**Table of lattice parameter c, formation energy, density of states near the Fermi level and mean nearest-neighbour distance for crystals with the rutile structure**

Calculated here with PBE in the unnamed plane-wave code: lattice parameter c, formation energy, density of states near the Fermi level and mean nearest-neighbour distance of 6 crystals with the rutile structure, one row per crystal.

```
crystal,c (Å),formation energy (eV/atom),DOS within 0.2 eV of the Fermi level (states/eV per atom),mean nearest-neighbour distance (Å)
TaO2,2.88,-2.5611,0.41,2.02
Ti2N,3.03,-1.3188,0.50,2.08
IrO2,3.18,-0.7920,0.50,1.98
VO2,2.84,-2.3442,0.51,1.92
NbO2,2.92,-2.5087,0.52,2.03
RuO2,3.12,-1.0239,0.58,1.96
```

IrO2 has the largest lattice parameter c of the set, 3.18 Å, while the smallest lattice parameter c is that of VO2, 2.84 Å. Crystals with a higher formation energy tend to have a larger lattice parameter c as well, though not in every case. Compared with TaO2, VO2 has a higher formation energy, -2.3442 eV/atom against -2.5611 eV/atom, and nevertheless a smaller lattice parameter c, 2.84 Å against 2.88 Å. The series VO2 2.84 Å, NbO2 2.92 Å, TaO2 2.88 Å changes one element down a group, but the lattice parameter c does not move in one direction throughout.